Crystals that contain sodium: band gaps

For this part of the report, 13 crystals that contain sodium were calculated with PBE in FLEUR, and their band gaps are given in the table. Before these calculations, all structures had been relaxed with PBEsol. Unlike the other columns, the mean atomic mass did not come from the calculations, since it follows from the formula alone.

```
crystal              band gap (eV)  mean atomic mass (u)
NaVSe2 (R-3m)                 0.00                  58.0
K2Na3Cl5 (I4/mmm)             4.97                  32.4
NaNdMgHg (F-43m)              0.00                  98.0
KNa3Cl4 (Pm-3m)               4.89                  31.2
Na3Sb (P6_3/mmc)              0.47                  47.7
K2Na3I5 (I4/mmm)              3.66                  78.2
CsNa2CuSe2 (P4mm)             0.45                  66.7
NaNbS2 (P6_3/mmc)             0.62                  45.0
KNaI2 (R-3m)                  3.84                  79.0
K2NaCl3 (P-3m1)               5.16                  34.6
Na2NdBiSb (P4/nmm)            0.00                 104.2
NaCd2 (cubic Laves)           0.00                  82.6
NaAlO2 (R-3m)                 5.03                  20.5
```

- I found that a larger band gap usually went together with a lower mean atomic mass.
- The trend was broken by KNaI2 and NaVSe2: although the band gap of KNaI2 (3.84 eV) was larger than that of NaVSe2 (0.00 eV), its mean atomic mass (79.0 u) was higher than that of NaVSe2 (58.0 u).
- Averaged over the 5 crystals that contain potassium, the band gap was 4.50 eV. For the other crystals it was 0.82 eV.